### Antimony-doped crystals: change in volume per atom, distance to the site's neighbours and substitution energy

Each row of the table is one of 11 antimony-doped crystals. The columns hold change in volume per atom, distance to the site's neighbours and substitution energy. These were obtained from calculations with SevenNet-l3i5+D3(BJ) in SevenNet 0.13.0.

<table>
<tr><th>crystal</th><th>crystal structure</th><th>defect</th><th>change in volume (%)</th><th>mean distance to neighbours (Å)</th><th>substitution energy (eV)</th></tr>
<tr><td>Be4TeO7</td><td>F-43m</td><td>Sb-doped, cell of 48 atoms</td><td>4.7</td><td>2.03</td><td>7.155</td></tr>
<tr><td>Ge2SiN4</td><td>I-42d</td><td>Sb-doped, cell of 28 atoms</td><td>3.1</td><td>2.06</td><td>2.522</td></tr>
<tr><td>ZnCd3S4</td><td>P3m1</td><td>Sb-doped, −2.4% biaxial strain in the (0001) plane, cell of 32 atoms</td><td>1.0</td><td>2.64</td><td>2.018</td></tr>
<tr><td>ZnCl2</td><td>P4_2/nmc</td><td>Sb-doped, cell of 24 atoms</td><td>4.4</td><td>2.66</td><td>1.989</td></tr>
<tr><td>Mo2Se3S</td><td>P3m1</td><td>Sb-doped, cell of 36 atoms</td><td>1.4</td><td>2.71</td><td>1.678</td></tr>
<tr><td>MoTeSe</td><td>P6_3mc</td><td>Sb-doped, +1% biaxial strain in the (0001) plane, cell of 24 atoms</td><td>0.6</td><td>2.69</td><td>1.202</td></tr>
<tr><td>HfSnSe4</td><td>P-3m1</td><td>Sb-doped, cell of 24 atoms</td><td>-0.1</td><td>2.74</td><td>0.648</td></tr>
<tr><td>Sn2Se3S</td><td>P3m1</td><td>Sb-doped, cell of 24 atoms</td><td>-0.4</td><td>2.73</td><td>0.606</td></tr>
<tr><td>Mo4Te3Se5</td><td>P3m1</td><td>Sb-doped, cell of 36 atoms</td><td>-0.1</td><td>2.72</td><td>0.486</td></tr>
<tr><td>Cs2AgBiBr6</td><td>Fm-3m</td><td>Sb-doped, cell of 40 atoms</td><td>-0.8</td><td>2.80</td><td>0.468</td></tr>
<tr><td>Si5SnC6</td><td>Cm</td><td>Sb-doped, cell of 48 atoms</td><td>0.0</td><td>2.07</td><td>0.243</td></tr>
</table>

The substitution energy ranges from 0.243 eV for Sb-doped Si5SnC6 to 7.155 eV for Sb-doped Be4TeO7. Crystals with a larger change in volume per atom mostly have a higher substitution energy as well.

Compare Sb-doped Si5SnC6 with Sb-doped Sn2Se3S. The change in volume per atom is 0.0 % for Sb-doped Si5SnC6 and -0.4 % for Sb-doped Sn2Se3S, so it is larger for Sb-doped Si5SnC6. The substitution energy is 0.243 eV for Sb-doped Si5SnC6 and 0.606 eV for Sb-doped Sn2Se3S, which is lower for Sb-doped Si5SnC6. The 3 crystals that contain tin have a mean substitution energy of 0.499 eV. The other crystals have a mean substitution energy of 2.190 eV.